Computed density and volume per atom across crystals of two elements

The table below lists the density and volume per atom of 7 crystals of two elements, calculated with HSEsol in the unnamed plane-wave code. Mean atomic masses were derived from the formulas, not obtained from the calculations.

```
crystal,structure,density (g/cm³),volume per atom (Å³),mean atomic mass (u)
AuSn,rock salt,11.72,22.4,158
IrRu,P-3m1,18.21,13.4,147
ZnAu,P4/nmm,13.88,15.7,131
AlAu,P4/nmm,11.45,16.2,112
PdRu,P-3m1,12.59,13.7,104
RuMo,P-3m1,11.53,14.2,99
CdSe,wurtzite,5.69,27.9,96
```

Crystals with a larger volume per atom mostly have a lower density, though not in every case. Compare AuSn with AlAu. The volume per atom of AuSn is larger (22.4 Å³ against 16.2 Å³), yet its density (11.72 g/cm³) is higher than that of AlAu (11.45 g/cm³). At the top of the volume per atom range sits CdSe with 27.9 Å³. At the bottom is IrRu with 13.4 Å³.